## Density of states near the Fermi level and maximum atomic spin moment for a set of crystals that contain cobalt

I ran vdW-DF2 calculations in SIESTA 5.4.2 for 11 crystals that contain cobalt, and the table below gives the density of states near the Fermi level and maximum atomic spin moment that came out of them. The crystal structures themselves had been relaxed beforehand with PBEsol.

```
crystal     structure  DOS within 0.2 eV of the Fermi level (states/eV per atom)  max. spin moment of an atom (μB)
CoNiB            Ima2                                                       1.03                               0.4
Co2SiGe        P4/mmm                                                       0.76                               0.7
Al2Co3Cu3        Amm2                                                       0.88                               0.9
Co3Cu3Sn2        Amm2                                                       0.90                               1.0
Co3Cu3Sb2        Amm2                                                       0.89                               1.0
CoNiRu         P2_1/m                                                       1.44                               1.1
Co3Ni2Ru         P3m1                                                       1.14                               1.7
CoNiPd           P3m1                                                       1.17                               1.8
FeCo2Ni4Ag       Pmm2                                                       0.88                               2.6
FeCo2             R3m                                                       0.98                               2.7
Mn2CoPd        P4/mmm                                                       0.46                               3.6
```

Mn2CoPd comes out with the largest maximum atomic spin moment in the table (3.6 μB), and CoNiB with the smallest maximum atomic spin moment (0.4 μB). I looked for a link between the density of states near the Fermi level and the maximum atomic spin moment, but within this table there is none that stands out. If you separate out the 3 crystals that contain copper, their mean maximum atomic spin moment is 1.0 μB, against 1.8 μB for the remaining ones. A similar density of states near the Fermi level does not guarantee a similar maximum atomic spin moment: Co3Cu3Sb2 and FeCo2Ni4Ag have densities of states near the Fermi level of 0.89 states/eV per atom and 0.88 states/eV per atom but maximum atomic spin moments of 1.0 μB and 2.6 μB.